Films that contain carbon: calculated mean nearest-neighbour distance, work function and density of states near the Fermi level

Consider the 9 films that contain carbon in the table below, whose mean nearest-neighbour distance, work function and density of states near the Fermi level have been obtained from optB88-vdW calculations run in CP2K 2026.2.

```
crystal          crystal structure                     film  mean nearest-neighbour distance (Å)  work function (eV)  DOS within 0.2 eV of the Fermi level (states/eV per atom)
Zr2Ta3C5(110)                    –   8 Å, Zr at the surface                                 2.06                3.49                                                       0.27
TaC(001)                 rock salt                    9.0 Å                                 2.14                3.85                                                       0.32
Ta3Nb2C5(110)                    –   8 Å, Nb at the surface                                 2.05                4.34                                                       0.36
Ti2Ta3C5(110)                    –   8 Å, Ti at the surface                                 2.02                3.93                                                       0.37
Hf2Ta4V3C9(001)                  –  14 Å, Hf at the surface                                 2.14                3.55                                                       0.45
Ta4V3Mo2C9(001)                  –  14 Å, Mo at the surface                                 2.12                4.63                                                       0.49
Ta4Nb2V3C9(001)                  –  14 Å, Nb at the surface                                 2.13                4.03                                                       0.59
Ta2VC3(001)                      –  14 Å, Ta at the surface                                 2.14                4.33                                                       0.59
Si2GeC(11-20)               P6_3mc                    5.1 Å                                 2.00                4.79                                                       0.72
```

The density of states near the Fermi level ranges from 0.27 states/eV per atom for Zr2Ta3C5(110) up to 0.72 states/eV per atom for Si2GeC(11-20). There is a general tendency for the work function to be larger in crystals whose density of states near the Fermi level is higher, even if not every pair follows it. A case that runs against it is Hf2Ta4V3C9(001), whose density of states near the Fermi level of 0.45 states/eV per atom exceeds the 0.36 states/eV per atom of Ta3Nb2C5(110), while its work function of 3.55 eV is smaller than the value for Ta3Nb2C5(110), 4.34 eV.